Survey of crystals that contain ruthenium: densities of states near the Fermi level

Calculations with PBEsol in VASP give the densities of states near the Fermi level of the 16 crystals that contain ruthenium listed below. The crystal structures had been relaxed with LDA before these calculations. The mean atomic mass in the table follows from the formula alone and needs no calculation.

| crystal | structure | mean atomic mass (u) | DOS within 0.2 eV of the Fermi level (states/eV per atom) |
|---|---|---|---|
| Ru2AsSe | Pmm2 | 89.01 | 0.57 |
| Ru2AsO | Pmm2 | 73.27 | 1.12 |
| La2AlRuO6 | P4/mmm | 50.19 | 0.29 |
| Ru2SbS | Pmm2 | 88.99 | 0.54 |
| Ru2AsS | Pmm2 | 77.28 | 0.51 |
| ScRuGe | P-62m | 72.89 | 0.30 |
| CoNiRuSi6 | P3m1 | 43.02 | 0.33 |
| RhRu2 | C2/c | 101.68 | 0.83 |
| Ru2PS | Pmm2 | 66.29 | 0.57 |
| Ba2TiRuO6 | P4/mmm | 51.96 | 0.39 |
| Ru2AsTe | Pmm2 | 101.17 | 0.49 |
| Ca2TiRuO6 | P4/mmm | 32.51 | 0.31 |
| Al2Ru | antifluorite | 51.68 | 0.40 |
| Al6CuRuMo | I4mm | 46.94 | 0.40 |
| Sr2TiRuO6 | P4/mmm | 42.02 | 0.34 |
| Ru2SN | Pmm2 | 62.05 | 0.57 |

The mean atomic mass and the density of states near the Fermi level tend to rise together: a higher mean atomic mass usually comes with a higher density of states near the Fermi level. ScRuGe and Al6CuRuMo go against the tendency. With 72.89 u against 46.94 u, the mean atomic mass of ScRuGe is higher, while its density of states near the Fermi level, 0.30 states/eV per atom, is lower than that of Al6CuRuMo, 0.40 states/eV per atom. A mean density of states near the Fermi level of 0.67 states/eV per atom holds for the 4 crystals that contain arsenic, against 0.44 states/eV per atom for the rest.